### Calculated density, lattice parameter a and band gap for crystals with the zinc-blende structure

Calculations with PBE+rVV10L in VASP 6.6.1 gave the density, lattice parameter a and band gap of the 10 crystals with the zinc-blende structure listed here. The mean atomic mass was not a calculated result. It followed directly from the chemical formula.

```
crystal  density (g/cm³)  a (Å)  band gap (eV)  mean atomic mass (u)
BN                   3.5  3.621           4.40                  12.4
SiC                  3.2  4.374           1.33                  20.0
GaN                  6.0  4.535           1.56                  41.9
NbN                  6.5  4.781           0.00                  53.5
TaC                 11.4  4.824           0.00                  96.5
GaP                  4.1  5.483           1.56                  50.3
SiGe                 3.8  5.599           0.55                  50.4
GaAs                 5.1  5.723           0.23                  72.3
GaSb                 5.4  6.182           0.00                  95.7
InSb                 5.5  6.594           0.00                 118.3
```

No crystal in the table exceeded InSb in lattice parameter a, which came to 6.594 Å, and none fell below BN, at 3.621 Å. The crystals with the higher mean atomic mass generally also had the larger lattice parameter a. The tendency did not hold for NbN and GaP. With a higher mean atomic mass (53.5 u against 50.3 u), NbN nevertheless had the smaller lattice parameter a of the two (4.781 Å against 5.483 Å). With a mean atomic mass of 96.5 u, TaC was close to GaSb (95.7 u), but its lattice parameter a of 4.824 Å differed clearly from the 6.182 Å of GaSb.